VASP calculations with rev-vdW-DF2 supplied the change in volume per atom and distance to the site's neighbours of the 18 antimony-doped crystals tabulated below.

```
crystal    crystal structure                      defect  change in volume (%)  mean distance to neighbours (Å)
NbWTe3S                 P3m1  Sb-doped, cell of 24 atoms                  −0.9                             2.91
Se                    P3_121  Sb-doped, cell of 27 atoms                  −0.4                             2.67
Mo2Te3Se                Pmm2  Sb-doped, cell of 24 atoms                  −0.9                             2.78
WMoTe2Se2               P3m1  Sb-doped, cell of 36 atoms                  −0.4                             2.79
NbWTe4                 P-6m2  Sb-doped, cell of 24 atoms                   4.7                             3.02
PtTeSe                  P3m1  Sb-doped, cell of 27 atoms                   2.5                             2.86
VPtS4                  P-3m1  Sb-doped, cell of 24 atoms                   2.1                             2.52
NbSe2                  P-6m2  Sb-doped, cell of 36 atoms                   0.0                             2.91
TaWTeSe3                P3m1  Sb-doped, cell of 24 atoms                   3.0                             2.88
VWTe2S2                P-6m2  Sb-doped, cell of 24 atoms                   5.5                             2.64
TaW3Se8                P-6m2  Sb-doped, cell of 36 atoms                   2.8                             2.76
Sn2SeS3                 P3m1  Sb-doped, cell of 24 atoms                   0.1                             2.67
TaMoTe2S2              P-6m2  Sb-doped, cell of 24 atoms                   5.8                             2.65
PtTe                    R-3m  Sb-doped, cell of 28 atoms                  −0.4                             2.62
CdGe2I6                P-3m1  Sb-doped, cell of 36 atoms                   1.2                             3.13
MoSeS                  P-3m1  Sb-doped, cell of 36 atoms                   1.3                             2.77
WMo3S8                  Pmm2  Sb-doped, cell of 24 atoms                   2.7                             2.78
WMoTe2S2                P3m1  Sb-doped, cell of 24 atoms                   3.5                             2.83
```

In this set the distance to the site's neighbours is largest for Sb-doped CdGe2I6 (3.13 Å) and smallest for Sb-doped VPtS4 (2.52 Å). No clear relation between change in volume per atom and distance to the site's neighbours appears in this table.